Computed volume per atom and formation energy for crystals that contain molybdenum

We calculated the volume per atom and formation energy of 11 crystals that contain molybdenum with PBE+D3(BJ), using the unnamed code, and collect the results here.

| crystal | volume per atom (Å³) | formation energy (eV/atom) |
|---|---|---|
| NbMo3S8 (Pm) | 17.8 | -0.8810 |
| Ta2WMoS8 (Cm) | 18.1 | -1.0772 |
| Mo2TeS3 (P3m1) | 18.8 | -0.7814 |
| NbMo3Se8 (Pm) | 20.0 | -0.6108 |
| W3MoSe8 (Pm) | 20.3 | -0.4820 |
| Mo2TeSe3 (P3m1) | 20.8 | -0.5579 |
| Mo2TeSe3 (P-3m1) | 20.8 | -0.5567 |
| VMoTe2SeS (P3m1) | 20.9 | -0.5374 |
| Mo4Te3Se4S (P3m1) | 21.0 | -0.5341 |
| NbMo3Te8 (Pm) | 24.4 | -0.2991 |
| W3MoSe12 (P4) | 27.7 | -0.0474 |

The formation energy is highest for W3MoSe12, with -0.0474 eV/atom, and lowest for Ta2WMoS8, with -1.0772 eV/atom. The formation energy and the volume per atom tend to move in the same direction here, so crystals with a higher formation energy generally have a larger volume per atom. One exception is W3MoSe8, with a formation energy of -0.4820 eV/atom and a volume per atom of 20.3 Å³, compared with VMoTe2SeS, with a formation energy of -0.5374 eV/atom and a volume per atom of 20.9 Å³. Its formation energy is higher, but its volume per atom is smaller. Along NbMo3S8 -0.8810 eV/atom, NbMo3Se8 -0.6108 eV/atom, NbMo3Te8 -0.2991 eV/atom, where one element moves down its group and the rest stays the same, the formation energy goes up at every step. The 5 crystals that contain sulfur have a mean formation energy of -0.7622 eV/atom, and the others one of -0.4256 eV/atom.

These calculations do not settle whether each crystal can be made. A few of them have so far been described only on paper.